**Point defects in crystals that contain hydrogen: defect formation energy, outward shift of the neighbours, maximum shift of a host atom and density of states near the Fermi level**

This table holds calculated defect formation energy, outward shift of the neighbours, maximum shift of a host atom and density of states near the Fermi level for 7 point defects in crystals that contain hydrogen. The method was PBEsol, and the program GPAW.

```
crystal   crystal structure                                                               defect  defect formation energy (eV)  mean outward shift of neighbours (Å)  max. shift of a host atom (Å)  DOS within 0.4 eV of the Fermi level (states/eV per atom)
Li4RhH4                I4/m                                          H vacancy, cell of 35 atoms                          0.95                                   0.1                          0.120                                                       0.14
LuH2                 I4/mmm  Lu vacancy, −2% biaxial strain in the (001) plane, cell of 23 atoms                          1.51                                   0.1                          0.257                                                       0.19
Sr2AsH               P4/mmm                                         Sr vacancy, cell of 31 atoms                          2.72                                   0.2                          0.302                                                       0.19
HfH2                 I4/mmm                                          H vacancy, cell of 47 atoms                          0.77                                   0.0                          0.048                                                       0.20
ScTiH4                 R-3m                                  Sc-on-Ti antisite, cell of 24 atoms                         -0.53                                   0.1                          0.080                                                       0.28
SrTiCuH6              F-43m                                  Ti-on-Sr antisite, cell of 36 atoms                          1.32                                   0.1                          0.320                                                       0.32
TiH2               fluorite                                         Ti vacancy, cell of 47 atoms                          2.51                                   0.0                          0.046                                                       0.42
```

A larger maximum shift of a host atom mostly goes together with a larger outward shift of the neighbours in this table. An exception is found in the Ti-on-Sr antisite in SrTiCuH6 and the Sr vacancy in Sr2AsH: the maximum shift of a host atom of the Ti-on-Sr antisite in SrTiCuH6 is larger (0.320 Å against 0.302 Å), but its outward shift of the neighbours of 0.1 Å is smaller than the 0.2 Å of the Sr vacancy in Sr2AsH.

Defect energies are for neutral defects, with atoms exchanged against the pure elements.